### Computed transverse speed of sound and elastic constant C11 for crystals of four elements

Calculated values of transverse speed of sound and elastic constant C11 for 17 crystals of four elements are collected in the table. All calculations used PET-OMAD-S and were run in UPET.

```json
[
  {"crystal": "ScGa3In2N6", "structure": "P3m1", "transverse speed of sound (km/s)": 3.3, "C11 (GPa)": 245.3},
  {"crystal": "ScAl2InN4", "structure": "P4mm", "transverse speed of sound (km/s)": 3.3, "C11 (GPa)": 434.0},
  {"crystal": "MgAl4CdS8", "structure": "F-43m", "transverse speed of sound (km/s)": 3.1, "C11 (GPa)": 100.6},
  {"crystal": "GaInSbP3", "structure": "P3m1", "transverse speed of sound (km/s)": 1.8, "C11 (GPa)": 88.2},
  {"crystal": "ZrTiTaAl5", "structure": "P4/mmm", "transverse speed of sound (km/s)": 3.4, "C11 (GPa)": 168.7},
  {"crystal": "Hf6NbC4N3", "structure": "R3m", "transverse speed of sound (km/s)": 3.6, "C11 (GPa)": 449.5},
  {"crystal": "In3CuSb2Te2", "structure": "P-4m2", "transverse speed of sound (km/s)": 1.8, "C11 (GPa)": 75.5},
  {"crystal": "AlGaCdTe4", "structure": "I-4", "transverse speed of sound (km/s)": 1.8, "C11 (GPa)": 41.4},
  {"crystal": "Zn2InAgSe4", "structure": "I-42m", "transverse speed of sound (km/s)": 1.9, "C11 (GPa)": 74.3},
  {"crystal": "Cs2AuPBr6", "structure": "P4/mmm", "transverse speed of sound (km/s)": 1.6, "C11 (GPa)": 68.7},
  {"crystal": "AlGa7Sb2As6", "structure": "R3", "transverse speed of sound (km/s)": 2.4, "C11 (GPa)": 100.7},
  {"crystal": "HgSnTeSe", "structure": "P4/mmm", "transverse speed of sound (km/s)": 1.6, "C11 (GPa)": 68.9},
  {"crystal": "Ga4Bi2SbP", "structure": "I-42m", "transverse speed of sound (km/s)": 2.0, "C11 (GPa)": 71.8},
  {"crystal": "TiTaSi2C4", "structure": "P3m1", "transverse speed of sound (km/s)": 3.7, "C11 (GPa)": 333.5},
  {"crystal": "Li2TaAsO6", "structure": "R-3", "transverse speed of sound (km/s)": 4.1, "C11 (GPa)": 292.4},
  {"crystal": "CuAg2PS4", "structure": "I-4", "transverse speed of sound (km/s)": 2.0, "C11 (GPa)": 95.1},
  {"crystal": "Mg2Hg2SeS3", "structure": "P3m1", "transverse speed of sound (km/s)": 1.7, "C11 (GPa)": 76.0}
]
```

Ordered by transverse speed of sound, the crystals fall roughly into the same order of elastic constant C11. One departure from this trend concerns Ga4Bi2SbP and GaInSbP3. Although the transverse speed of sound of Ga4Bi2SbP is higher (2.0 km/s versus 1.8 km/s), its elastic constant C11 is lower (71.8 GPa versus 88.2 GPa). A further exception is AlGaCdTe4, which has a higher transverse speed of sound than HgSnTeSe (1.8 km/s against 1.6 km/s) but a lower elastic constant C11 (41.4 GPa against 68.9 GPa). Of the crystals listed, 3 contain tantalum. Their transverse speed of sound averages 3.7 km/s, that of the others 2.3 km/s. Whether every crystal listed here can actually be made is not settled by such calculations, and some are known only on paper.